The 8 crystals of space group Pnma considered here were each calculated with PBE, using the unnamed plane-wave code, and their density, volume per atom, band gap and formation energy are collected in the table.

<table>
<tr><th>crystal</th><th>density (g/cm³)</th><th>volume per atom (Å³)</th><th>band gap (eV)</th><th>formation energy (eV/atom)</th></tr>
<tr><td>NiGe</td><td>7.9</td><td>13.73</td><td>0.000</td><td>-0.306</td></tr>
<tr><td>NaCdAsO4</td><td>4.5</td><td>14.33</td><td>2.159</td><td>-1.459</td></tr>
<tr><td>Cr3C2</td><td>6.8</td><td>8.76</td><td>0.000</td><td>-0.169</td></tr>
<tr><td>YCrO3</td><td>5.6</td><td>11.15</td><td>1.177</td><td>-2.792</td></tr>
<tr><td>TiSi</td><td>4.2</td><td>14.92</td><td>0.000</td><td>-0.774</td></tr>
<tr><td>HfSeO5</td><td>4.5</td><td>17.69</td><td>2.779</td><td>-1.779</td></tr>
<tr><td>Co2Si</td><td>7.6</td><td>10.63</td><td>0.000</td><td>-0.444</td></tr>
<tr><td>Na2O</td><td>2.5</td><td>13.70</td><td>1.783</td><td>-1.137</td></tr>
</table>

Crystals with a higher formation energy tend to have a smaller band gap, although the trend is not without exceptions. An exception is NaCdAsO4. Its formation energy (-1.459 eV/atom) is higher than that of YCrO3 (-2.792 eV/atom), yet its band gap, 2.159 eV, is larger than the 1.177 eV of YCrO3. The mean band gap is 1.974 eV for the 4 entries that contain oxygen and 0.000 eV for all other entries.